### Table of crystals that contain titanium with volume per atom and formation energy

We calculated the volume per atom and formation energy of 18 crystals that contain titanium. The method was SevenNet-l3i5. The calculations ran in SevenNet.

| crystal | volume per atom (Å³) | formation energy (eV/atom) |
|---|---|---|
| TiO2 (P6_3/mmc) | 24.790 | −3.025 |
| TiSi2SnO8 (P3m1) | 21.820 | −2.443 |
| Ti4GeSnO12 (C222) | 20.317 | −2.495 |
| TiTaNbSi3 (I4mm) | 17.133 | −0.318 |
| NaTi2BiO6 (C2/m) | 15.733 | −2.413 |
| Ti2S2O (P-6m2) | 15.713 | −1.861 |
| TiPt (R-3m) | 15.631 | −0.670 |
| PbTiO3 (I4/m) | 15.367 | −2.321 |
| TiRu2 (I4/mcm) | 15.114 | −0.035 |
| Ti2SnPb3O9 (P4/mmm) | 13.036 | −1.971 |
| TiGeO3 (cubic perovskite) | 11.688 | −1.935 |
| HfTi3O8 (Imm2) | 11.198 | −3.133 |
| ZrHf2TiO8 (P-4m2) | 11.106 | −3.269 |
| Hf2TiN3 (P-3m1) | 11.022 | −1.763 |
| HfTiN2 (C2/m) | 10.791 | −1.682 |
| Hf2TiO6 (Immm) | 10.402 | −3.213 |
| HfTiO4 (P4/mmm) | 10.193 | −3.085 |
| TiAl3N4 (Pm-3m) | 8.879 | −1.279 |

The largest volume per atom in the table belongs to TiO2, at 24.790 Å³. The smallest belongs to TiAl3N4, at 8.879 Å³. Sort the crystals by formation energy. The volume per atom then follows no clear trend.

Group the crystals by whether they contain hafnium. There are 6 that do, with a mean volume per atom of 10.785 Å³. The others have a mean volume per atom of 16.268 Å³. TiO2 (−3.025 eV/atom) and HfTiO4 (−3.085 eV/atom) are close in formation energy. In volume per atom they are far apart, at 24.790 Å³ and 10.193 Å³.